**Calculated formation energy and mean nearest-neighbour distance of crystals that contain nitrogen**

We report the formation energy and mean nearest-neighbour distance of 9 crystals that contain nitrogen, calculated at the PBEsol level with VASP 6.6.1. The mean atomic mass listed in the table is obtained from the composition alone and not from the calculations.

| crystal | formation energy (eV/atom) | mean nearest-neighbour distance (Å) | mean atomic mass (u) |
|---|---|---|---|
| AlB5Sb2N4 (Cm) | -0.339 | 1.6300 | 31.7 |
| YGaBN3 (Cm) | -0.789 | 1.7579 | 35.2 |
| Si3Pb3N8 (R3) | 0.113 | 1.8363 | 58.4 |
| NbV2N3 (P-6) | -1.250 | 1.9494 | 39.5 |
| Ti5C2N3 (I4/mmm) | -1.556 | 2.1142 | 30.5 |
| In3TlN4 (P3m1) | 0.184 | 2.1698 | 75.6 |
| HfNb6N7 (R-3m) | -1.325 | 2.1930 | 59.6 |
| HfMoN2 (P3m1) | -1.056 | 2.2100 | 75.6 |
| Hf4CN (I-4m2) | -1.037 | 2.2182 | 123.3 |

On the whole, the data show a positive tendency, with a larger mean nearest-neighbour distance mostly found alongside a higher mean atomic mass. YGaBN3 and Ti5C2N3 run counter to this tendency. The mean atomic mass of YGaBN3 (35.2 u) exceeds that of Ti5C2N3 (30.5 u), whereas the mean nearest-neighbour distance of YGaBN3 (1.7579 Å) is smaller than that of Ti5C2N3 (2.1142 Å). Hf4CN shows the largest mean nearest-neighbour distance of the set (2.2182 Å). At the other end lies AlB5Sb2N4, with 1.6300 Å.